**Crystals that contain aluminium compared by density and volume per atom**

Below are LDA values of density and volume per atom for 15 crystals that contain aluminium, obtained with CP2K 2026.2.

| crystal | density (g/cm³) | volume per atom (Å³) |
|---|---|---|
| AlInSb2N4 (P-4m2) | 6.0 | 15.3 |
| AlInO3 (P6_3/mmc) | 5.9 | 10.7 |
| InAlN2 (Pca2_1) | 5.7 | 12.4 |
| AlIn3Sb4 (P3m1) | 5.5 | 32.3 |
| Al3Ga5Sb3As5 (P3m1) | 5.0 | 24.4 |
| AlGaAsN (P222_1) | 4.9 | 15.7 |
| Al2In2BiP3 (Amm2) | 4.9 | 24.8 |
| AlGa2In2AsP4 (Cm) | 4.5 | 22.1 |
| Al2SbP (P-4m2) | 3.6 | 23.9 |
| AlN (wurtzite) | 3.4 | 10.1 |
| GaAlP2 (Cm) | 3.3 | 19.9 |
| Al8As5P3 (Amm2) | 3.3 | 21.4 |
| Al3InP4 (P-4m2) | 3.1 | 21.1 |
| Al6AsP5 (Cm) | 2.7 | 20.4 |
| Al3GaH12 (R-3m) | 1.5 | 11.2 |

Extremes of density: AlInSb2N4 at 6.0 g/cm³ and Al3GaH12 at 1.5 g/cm³. No clear trend links the volume per atom to the density for these crystals. Dividing the mean atomic mass (u) by the volume per atom (Å³) and multiplying by 1.6605 yields the density in g/cm³.